Calculated Fermi velocity and density of states near the Fermi level of elemental crystals

The table below lists the Fermi velocity and density of states near the Fermi level of 12 elemental crystals, as calculated with AM05 in Elk 10.4.9. All calculations were performed on structures previously relaxed with PBEsol.

| crystal | structure | mean Fermi velocity (×10⁵ m/s) | DOS within 0.2 eV of the Fermi level (states/eV per atom) |
|---|---|---|---|
| Sr | hcp | 2.554 | 1.35 |
| Y | hcp | 2.663 | 1.94 |
| Ca | fcc | 3.688 | 1.29 |
| Fe | fcc | 3.762 | 1.62 |
| Co | fcc | 3.779 | 1.14 |
| Nb | fcc | 5.222 | 1.47 |
| Cs | bcc | 5.329 | 1.28 |
| Ru | fcc | 6.946 | 1.04 |
| Li | hcp | 7.859 | 0.49 |
| K | bcc | 8.467 | 0.73 |
| Cu | fcc | 10.863 | 0.30 |
| Zn | hcp | 13.736 | 0.20 |

For most entries, a higher Fermi velocity is accompanied by a lower density of states near the Fermi level. Fe and Sr run against this tendency. Although Fe has the higher Fermi velocity (3.762 ×10⁵ m/s, compared with 2.554 ×10⁵ m/s for Sr), its density of states near the Fermi level of 1.62 states/eV per atom is higher than the 1.35 states/eV per atom of Sr.